The table below gives calculated Debye temperature and Young's modulus for 12 crystals of space group P-6, obtained with MACE-MPA-0 as implemented in MACE.

| crystal | elastic Debye temperature (K) | Young's modulus (GPa) |
|---|---|---|
| TaNb4VN6 | 467.90 | 226 |
| Ti3Ni3SiGe2 | 463.56 | 191 |
| Hf3Rh3Si2Ge | 359.90 | 217 |
| HfMoCN | 351.27 | 165 |
| Hf3Rh3SiGe2 | 341.53 | 204 |
| Zr6FeTeS | 328.40 | 133 |
| Si3Pb3N8 | 306.70 | 87 |
| Pd3Pt3Si2Ge | 257.83 | 126 |
| Ni6As2P | 248.86 | 66 |
| La3YCl12 | 242.17 | 44 |
| LaY3Cl12 | 212.48 | 31 |
| La2Br3Cl3 | 202.51 | 40 |

Across the set, Young's modulus ranges from 31 GPa for LaY3Cl12 to 226 GPa for TaNb4VN6. There is a broad tendency for a higher Debye temperature to go with a higher Young's modulus. Ti3Ni3SiGe2 and Hf3Rh3Si2Ge go against this tendency. The Debye temperature of Ti3Ni3SiGe2 is higher (463.56 K compared with 359.90 K), but its Young's modulus, at 191 GPa, is lower than the 217 GPa of Hf3Rh3Si2Ge. The 3 crystals that contain chlorine have a mean Young's modulus of 38 GPa. For the remaining entries the mean is 157 GPa.